For this report, 10 crystals of space group R3m that contain nitrogen were studied. Their formation energies, as calculated with PBEsol in Quantum ESPRESSO 7.5, are shown in the table. The column with the mean atomic mass follows from the formula alone and is not a calculated result.

| crystal | mean atomic mass (u) | formation energy (eV/atom) |
|---|---|---|
| Nb3VC2N2 | 47.7 | -0.879 |
| Sc2Al2InN5 | 32.9 | -1.255 |
| AlGa6P4N3 | 43.7 | -0.296 |
| YSc3AlN5 | 32.1 | -1.819 |
| In7As2N5 | 73.1 | 0.086 |
| In5As2P2N | 80.0 | -0.038 |
| AlGa6As4N3 | 56.2 | -0.128 |
| ScAl2In2N5 | 39.9 | -0.854 |
| TiNb4C2N3 | 48.6 | -1.107 |
| AlGa6Sb4N3 | 69.6 | 0.144 |

When the crystals are compared, those with a higher formation energy usually also show a higher mean atomic mass, though there may be exceptions. AlGa6P4N3 and TiNb4C2N3 go against this tendency. AlGa6P4N3 has the higher formation energy of the two (-0.296 eV/atom against -1.107 eV/atom), but its mean atomic mass (43.7 u) is lower than that of TiNb4C2N3 (48.6 u).

Calculations like these do not show whether all of these crystals can actually be made, and some of them exist only on paper.